**Worked example: the band gap and net spin moment per atom of crystals that contain oxygen**

In this example we consider 8 crystals that contain oxygen. For each of them the band gap and net spin moment per atom were calculated at the HSE03 level using VASP, and the results are collected in the following table. All structures had been relaxed beforehand, using PBEsol.

```
crystal             band gap (eV)  net moment per atom (μB)
GaCuSn2O6 (Pmm2)            0.000                      0.01
InCuSn2O6 (Pmm2)            0.000                      0.01
ZnCuH4S2O10 (P-1)           3.678                      0.06
CuH2SO5 (P-1)               3.587                      0.11
Ba2TaRuO6 (P4/mmm)          0.000                      0.11
VWO5 (Amm2)                 0.000                      0.13
TaCrO4 (I4_1md)             3.423                      0.50
MgCoO2 (Pmn2_1)             2.486                      0.75
```

Knowing the net spin moment per atom of a crystal in this table does not allow a reliable guess at its band gap.